# Calculated Poisson's ratio and maximum zone-centre phonon frequency without LO shift of crystals of two elements

Listed here are 8 crystals of two elements together with their Poisson's ratio and maximum zone-centre phonon frequency without LO shift. All values were obtained from SevenNet-l3i5 calculations carried out in SevenNet.

```
crystal  structure  Poisson's ratio  max. phonon at Γ, no LO shift (cm⁻¹)
Cr3B2       P4/mbm            0.289                                716.20
BaCa5         C2/m            0.304                                137.71
SiGe9         Imm2            0.304                                335.32
Au2Se3        Fdd2            0.344                                206.24
Co3Pd         Imm2            0.350                                278.09
CdO      rock salt            0.351                                239.62
Th5Sn3    P6_3/mcm            0.376                                131.81
Ag2Au7       P-31m            0.445                                127.28
```

There is a general tendency for the maximum zone-centre phonon frequency without LO shift to be lower when the Poisson's ratio is higher. Compared with BaCa5, Co3Pd has a higher Poisson's ratio (0.350 versus 0.304) but a higher maximum zone-centre phonon frequency without LO shift (278.09 cm⁻¹ versus 137.71 cm⁻¹), contrary to the general pattern.